Results for crystals of three elements: volume per atom and density

In the table that follows, 11 crystals of three elements are listed together with their volume per atom and density. These values were not measured but calculated, with PBE in the unnamed plane-wave code.

```json
[
  {"crystal": "Hf2TaN2", "structure": "R-3m", "volume per atom (Å³)": 14.0, "density (g/cm³)": 13.44},
  {"crystal": "ScTa3F", "structure": "P4/mmm", "volume per atom (Å³)": 16.9, "density (g/cm³)": 11.90},
  {"crystal": "MoPbH3", "structure": "cubic perovskite", "volume per atom (Å³)": 10.8, "density (g/cm³)": 9.40},
  {"crystal": "LuHfF", "structure": "P-6m2", "volume per atom (Å³)": 24.4, "density (g/cm³)": 8.45},
  {"crystal": "MgCd5Se6", "structure": "P-3m1", "volume per atom (Å³)": 23.2, "density (g/cm³)": 6.33},
  {"crystal": "InGe2O2", "structure": "P4/mmm", "volume per atom (Å³)": 21.1, "density (g/cm³)": 4.60},
  {"crystal": "As3TeF", "structure": "P-6m2", "volume per atom (Å³)": 28.4, "density (g/cm³)": 4.34},
  {"crystal": "KTaO3", "structure": "P6/mmm", "volume per atom (Å³)": 22.0, "density (g/cm³)": 4.04},
  {"crystal": "Al3B2P5", "structure": "I-4m2", "volume per atom (Å³)": 17.0, "density (g/cm³)": 2.52},
  {"crystal": "ZrHCl4", "structure": "P4/mmm", "volume per atom (Å³)": 38.1, "density (g/cm³)": 1.70},
  {"crystal": "NaYCl6", "structure": "Fm-3m", "volume per atom (Å³)": 39.7, "density (g/cm³)": 1.70}
]
```

Among the crystals of the table, NaYCl6 had the largest volume per atom, at 39.7 Å³, and MoPbH3 the smallest, at 10.8 Å³. Where the density was higher, the volume per atom was mostly smaller. An exception was found in LuHfF and Al3B2P5. Although the density was higher for LuHfF (8.45 g/cm³) than for Al3B2P5 (2.52 g/cm³), the volume per atom of LuHfF was larger: 24.4 Å³ against 17.0 Å³. Density is the mean atomic mass divided by the volume per atom. For LuHfF the volume per atom was the larger, but the mean atomic mass was 124.15 u against 25.74 u for Al3B2P5, and this heavier mass made LuHfF the denser of the two. With PBE, volumes usually came out slightly larger than measured ones, which made the densities slightly too low.